**Calculated Fermi velocity and formation energy of crystals that contain carbon**

For 11 crystals that contain carbon, the Fermi velocity and formation energy come from calculations with r2SCAN+SOC in the unnamed plane-wave code. The table collects them. The mean atomic mass comes from the formula, not from the calculations.

```json
[
  {"crystal": "ZrTaCN", "structure": "R3m", "mean Fermi velocity (×10⁵ m/s)": 7.531, "mean atomic mass (u)": 74.55, "formation energy (eV/atom)": -1.26},
  {"crystal": "TaNbCN", "structure": "R3m", "mean Fermi velocity (×10⁵ m/s)": 8.075, "mean atomic mass (u)": 74.97, "formation energy (eV/atom)": -0.95},
  {"crystal": "TiTaC2", "structure": "P-6m2", "mean Fermi velocity (×10⁵ m/s)": 6.273, "mean atomic mass (u)": 63.21, "formation energy (eV/atom)": -0.76},
  {"crystal": "Hf2AlC", "structure": "R-3m", "mean Fermi velocity (×10⁵ m/s)": 5.940, "mean atomic mass (u)": 98.99, "formation energy (eV/atom)": -0.76},
  {"crystal": "TaNbC2", "structure": "P4/mmm", "mean Fermi velocity (×10⁵ m/s)": 8.916, "mean atomic mass (u)": 74.47, "formation energy (eV/atom)": -0.72},
  {"crystal": "TiNbC", "structure": "P3m1", "mean Fermi velocity (×10⁵ m/s)": 2.705, "mean atomic mass (u)": 50.93, "formation energy (eV/atom)": -0.67},
  {"crystal": "Nb2GaC", "structure": "R3m", "mean Fermi velocity (×10⁵ m/s)": 4.939, "mean atomic mass (u)": 66.89, "formation energy (eV/atom)": -0.63},
  {"crystal": "TaVC2", "structure": "P4/mmm", "mean Fermi velocity (×10⁵ m/s)": 5.368, "mean atomic mass (u)": 63.98, "formation energy (eV/atom)": -0.62},
  {"crystal": "WMoSiC", "structure": "Pmm2", "mean Fermi velocity (×10⁵ m/s)": 3.709, "mean atomic mass (u)": 79.97, "formation energy (eV/atom)": 0.05},
  {"crystal": "Ta2GeC", "structure": "P3m1", "mean Fermi velocity (×10⁵ m/s)": 4.142, "mean atomic mass (u)": 111.64, "formation energy (eV/atom)": 0.14},
  {"crystal": "Si2GeC", "structure": "P3m1", "mean Fermi velocity (×10⁵ m/s)": 4.591, "mean atomic mass (u)": 35.20, "formation energy (eV/atom)": 0.35}
]
```

In general, a higher formation energy goes with a lower Fermi velocity. Compare Si2GeC with TiNbC. The formation energy is 0.35 eV/atom for Si2GeC and −0.67 eV/atom for TiNbC. The Fermi velocity is 4.591 ×10⁵ m/s for Si2GeC and 2.705 ×10⁵ m/s for TiNbC, so it is higher for the crystal with the higher formation energy. TaNbC2 has the highest Fermi velocity in the table, 8.916 ×10⁵ m/s. TiNbC has the lowest, 2.705 ×10⁵ m/s.

Not every crystal here is known to exist. Some are only hypothetical, and the calculations cannot tell which can be made.